### Crystals that contain zirconium: formation energy, density and mean nearest-neighbour distance

For 9 crystals that contain zirconium, the formation energy, density and mean nearest-neighbour distance were calculated with PBE+D3(BJ) using GPAW 26.7.0. The results are collected in the following table. Mean atomic masses are also listed. They follow from the formula of each crystal rather than from the calculations.

| crystal | formation energy (eV/atom) | density (g/cm³) | mean nearest-neighbour distance (Å) | mean atomic mass (u) |
|---|---|---|---|---|
| ZrTiTe4 (Cmc2_1) | −0.6288 | 6.9 | 2.7454 | 108.2 |
| Zr2Hf2Te3Se5 (Pm) | −1.1562 | 7.0 | 2.7165 | 109.8 |
| ZrHfSe4 (P-3m1) | −1.3446 | 6.7 | 2.6760 | 97.6 |
| ZrHf2Se6 (C2/m) | −1.3406 | 7.0 | 2.6693 | 102.4 |
| ZrHfS4 (P-6m2) | −1.4930 | 5.1 | 2.5667 | 66.3 |
| Zr2TiSe3S3 (P3m1) | −1.4189 | 4.8 | 2.5506 | 62.6 |
| ZrTiS4 (P3m1) | −1.5210 | 3.6 | 2.4869 | 44.6 |
| ZrTi2SeS5 (P3m1) | −1.4446 | 4.0 | 2.4746 | 47.4 |
| Mg2ZrGeO6 (Pmm2) | −2.3686 | 4.0 | 1.9064 | 30.8 |

The data suggest that formation energy and mean atomic mass are linked, in the sense that a higher mean atomic mass is mostly found together with a higher formation energy. Against this tendency, ZrTiTe4 has a higher formation energy than Zr2Hf2Te3Se5 (−0.6288 eV/atom and −1.1562 eV/atom) but a lower mean atomic mass (108.2 u and 109.8 u). The crystals ZrTiTe4 and Mg2ZrGeO6 mark the two ends of the range in formation energy, with −0.6288 eV/atom and −2.3686 eV/atom, respectively.